Calculated with PBE in the unnamed plane-wave code, the mean nearest-neighbour distance, electron affinity and ionisation energy of 12 films that contain tin are collected in the table below.

| crystal | crystal structure | film | mean nearest-neighbour distance (Å) | electron affinity (eV) | ionisation energy (eV) |
|---|---|---|---|---|---|
| Sn2SeS(11-20) | R-3m | 4.2 Å | 2.68 | 3.53 | 4.861 |
| SnO2(0001) | P3_221 | 8.5 Å | 1.97 | 5.73 | 7.519 |
| Si3GeSn2C4(11-20) | P3m1 | 6.9 Å | 1.98 | 4.37 | 4.394 |
| BeCdSn2P4(100) | I-4 | 8.5 Å | 2.35 | 4.08 | 4.819 |
| Si2SnO6(001) | – | 8 Å, Sn at the surface | 1.81 | 4.46 | 4.678 |
| GeSnO4(010) | Cmmm | 13.3 Å | 1.95 | 6.57 | 7.420 |
| SnPbTeS(11-20) | R3m | 8.8 Å | 2.77 | 3.59 | 4.557 |
| SnPb2Te2Se(10-10) | P-3m1 | 7.8 Å | 2.98 | 4.03 | 4.726 |
| SnPbSe2(11-20) | R-3m | 8.7 Å | 2.82 | 3.67 | 4.636 |
| HfSnO4(010) | Cmmm | 10.4 Å | 2.04 | 5.72 | 6.963 |
| Sr2HfSnO6(100) | I4/m | 8.7 Å | 2.12 | 3.48 | 5.927 |
| ZnSnN2(100) | Pca2_1 | 5.9 Å | 1.97 | 4.61 | 5.074 |

As a general tendency, a larger electron affinity goes with a smaller mean nearest-neighbour distance in this table. One exception: SnPb2Te2Se(10-10) has the larger electron affinity (4.03 eV against 3.48 eV for Sr2HfSnO6(100)), yet its mean nearest-neighbour distance (2.98 Å) is larger than that of Sr2HfSnO6(100) (2.12 Å). Of all entries, SnPb2Te2Se(10-10) has the largest mean nearest-neighbour distance at 2.98 Å, while Si2SnO6(001) has the smallest at 1.81 Å. Sn2SeS(11-20) and Sr2HfSnO6(100) have nearly the same electron affinity (3.53 eV and 3.48 eV) but clearly different mean nearest-neighbour distances (2.68 Å and 2.12 Å).